Crystals that contain zinc compared by formation energy, band gap and mean nearest-neighbour distance

The formation energy, band gap and mean nearest-neighbour distance listed here for 12 crystals that contain zinc are calculated values (revPBE+D3(BJ), CP2K). Unlike the other columns, the mean atomic mass is fixed by the formula alone.

| crystal | mean atomic mass (u) | formation energy (eV/atom) | band gap (eV) | mean nearest-neighbour distance (Å) |
|---|---|---|---|---|
| Mg5Zn2O7 (I4/mmm) | 26.0 | −2.2827 | 2.5 | 2.11 |
| ZnTe (wurtzite) | 96.5 | −0.4424 | 1.4 | 2.62 |
| MgZnCd2Te4 (I-4) | 103.1 | −0.4123 | 1.3 | 2.70 |
| Zn4CdSe4S (Imm2) | 72.2 | −0.6573 | 1.2 | 2.43 |
| Zn5TeSe4 (I-4m2) | 77.0 | −0.5766 | 1.2 | 2.47 |
| K4ZnAsP (R3m) | 46.8 | −0.3833 | 1.1 | 2.86 |
| MgZn4O5 (R3m) | 36.6 | −1.5683 | 1.0 | 1.99 |
| Zn3CdO4 (Pm) | 46.6 | −1.2022 | 0.4 | 2.01 |
| ZnAg (CsCl type) | 86.6 | −0.0678 | 0.0 | 2.68 |
| ZnSnN2 (P3m1) | 53.0 | 0.1727 | 0.0 | 2.05 |
| ZnAg (P4/mmm) | 86.6 | −0.0618 | 0.0 | 2.69 |
| ZnGeN2 (P3m1) | 41.5 | −0.0012 | 0.0 | 1.88 |

Averaged over the 3 crystals that contain magnesium, the band gap is 1.6 eV, against 0.6 eV for the rest. In this table, a higher formation energy usually comes with a smaller band gap. An exception: ZnTe has a higher formation energy than MgZn4O5 (−0.4424 eV/atom against −1.5683 eV/atom), yet its band gap is larger (1.4 eV against 1.0 eV).